### Calculated minimum direct gaps for crystals that contain zirconium

We calculated minimum direct gaps for 11 crystals that contain zirconium. The method was PBE+D3(BJ) and the program was GPAW. The results are collected in the table below. One column needs no calculation at all. The mean atomic mass comes straight from the chemical formula.

| crystal | minimum direct gap (eV) | mean atomic mass (u) |
|---|---|---|
| ZrTiN2Cl2 (Pmm2) | 1.024 | 39.67 |
| ZrTiCl8 (P2) | 2.495 | 42.27 |
| ZrSnO4 (P-3m1) | 2.437 | 45.66 |
| ZrS2 (P2_1/c) | 0.992 | 51.78 |
| ZrHfTiS6 (P3m1) | 0.354 | 56.66 |
| Zr2Br3Cl5 (P1) | 3.073 | 59.94 |
| ZrHf3SeS7 (Cm) | 0.677 | 77.51 |
| ZrSe2 (Pca2_1) | 0.773 | 83.06 |
| ZrHfSe3S (Pm) | 0.491 | 89.78 |
| ZrI4 (C2/c) | 1.736 | 119.76 |
| ZrI4 (P2/c) | 1.796 | 119.76 |

For the minimum direct gap, the two ends of the range are Zr2Br3Cl5 and ZrHfTiS6. Zr2Br3Cl5 sits at the top with 3.073 eV, and ZrHfTiS6 sits at the bottom with 0.354 eV. Put the mean atomic mass column next to the minimum direct gap column and no pattern appears. In this set there is no clear link between them. Of the crystals in the table, 3 contain hafnium. These have a mean minimum direct gap of 0.507 eV. The other crystals have a mean of 1.791 eV.